## Crystals that contain zinc: volume per atom, shear modulus and Poisson's ratio

For 15 crystals that contain zinc, the table gives volume per atom, shear modulus and Poisson's ratio. The values come from r2SCAN+D3(BJ) calculations that I run in GPAW 26.7.0.

| crystal | structure | volume per atom (Å³) | shear modulus (GPa) | Poisson's ratio |
|---|---|---|---|---|
| ZnCdTe2 | P3m1 | 30.99 | 18 | 0.32 |
| Zn2AgAu | Heusler | 15.29 | 29 | 0.40 |
| ZnSe | P4/nmm | 21.89 | 19 | 0.22 |
| ZnSe | rock salt | 18.42 | 44 | 0.28 |
| Zn4TeS3 | P3m1 | 21.19 | 33 | 0.30 |
| ZnS | zinc blende | 19.16 | 37 | 0.31 |
| ZnHgS2 | P6_3mc | 22.26 | 22 | 0.35 |
| CdZnS2 | P-4m2 | 21.87 | 24 | 0.35 |
| ZnHgSe2 | P6_3mc | 25.51 | 19 | 0.35 |
| Zn4TeSe3 | Amm2 | 23.55 | 29 | 0.30 |
| ZnHg2Te2S | P3m1 | 29.45 | 12 | 0.38 |
| Zn4TeSe2S | Pm | 22.73 | 30 | 0.30 |
| Zn4TeS3 | Amm2 | 21.16 | 33 | 0.30 |
| Zn3HgSe2S2 | P3m1 | 22.29 | 26 | 0.33 |
| ZnSe | wurtzite | 22.20 | 30 | 0.31 |

Of all the crystals here, ZnCdTe2 comes out with the largest volume per atom (30.99 Å³), while Zn2AgAu has the smallest (15.29 Å³). On the whole, the shear modulus falls as the volume per atom rises: where the volume per atom is larger, the shear modulus tends to be lower.

Compare Zn4TeSe3 with ZnSe (P4/nmm). The volume per atom is 23.55 Å³ for Zn4TeSe3 and 21.89 Å³ for ZnSe (P4/nmm). The shear modulus is 29 GPa and 19 GPa. So Zn4TeSe3 has the larger volume per atom and yet the higher shear modulus. One more counterexample involves CdZnS2 and Zn4TeSe2S. For CdZnS2 the volume per atom is 21.87 Å³, and for Zn4TeSe2S it is 22.73 Å³, so Zn4TeSe2S has the larger volume per atom, but the shear modulus of Zn4TeSe2S (30 GPa) is higher than that of CdZnS2 (24 GPa).